We calculated the minimum direct gaps for 9 crystals of space group Imm2 and collected the results in the table below. The method was PBE0@PBE, and the program was GPAW 26.7.0. We did not relax the structures in this step. They had already been relaxed with PBE. The mean atomic mass in the table was not a result of the calculations. It followed directly from the chemical formula.

```
crystal     mean atomic mass (u)  minimum direct gap (eV)
Al4GaAs2P3                  42.0                    2.779
Al2GaP3                     36.1                    3.295
AlGa2As2P                   57.9                    2.433
Al3Ga2As5                   59.5                    2.378
AlGa2P3                     43.2                    3.493
Si2Sn                       58.3                    1.861
AlGaInP3                    50.7                    2.777
SrZrAl2O6                   32.9                    6.193
Zn2CdSe3                    80.0                    2.404
```

As a rule, a higher mean atomic mass went along with a smaller minimum direct gap in this table. The rule was a tendency, and it had exceptions. Not all crystals followed this. Compared with Si2Sn, Zn2CdSe3 had a higher mean atomic mass, 80.0 u against 58.3 u, and still a larger minimum direct gap, 2.404 eV against 1.861 eV. The minimum direct gap was largest for SrZrAl2O6 at 6.193 eV and smallest for Si2Sn at 1.861 eV.